### Crystals of three elements compared by effective hole mass and static permittivity

The table lists effective hole mass and static permittivity for 12 crystals of three elements, calculated at the PBEsol level with VASP.

| crystal | hole mass (mₑ) | static relative permittivity |
|---|---|---|
| TaCu3S4 (P-43m) | 0.761 | 6.65 |
| Li2CdCl4 (spinel) | 1.354 | 8.44 |
| BeGeN2 (I-42d) | 0.544 | 9.47 |
| Na2AgI3 (P-3m1) | 0.842 | 9.81 |
| CaZnO2 (R3m) | 1.446 | 9.91 |
| CaMg2S3 (P-3m1) | 0.502 | 13.96 |
| Sr2PbO4 (Pbam) | 2.397 | 13.97 |
| TiSi5N8 (F-43m) | 0.828 | 15.20 |
| Al2GaN3 (Immm) | 0.713 | 25.28 |
| TiCoP (half-Heusler) | 1.383 | 28.11 |
| ZrHfO4 (R-3m) | 0.703 | 36.81 |
| Sr3CaO4 (Pm-3m) | 0.829 | 59.02 |

The effective hole mass is largest for Sr2PbO4, at 2.397 mₑ, and smallest for CaMg2S3, at 0.502 mₑ. Here the effective hole mass does not follow the static permittivity in any evident way. For CaMg2S3 and Sr2PbO4, the static permittivities are close (13.96, 13.97), the effective hole masses distinctly apart (0.502 mₑ, 2.397 mₑ).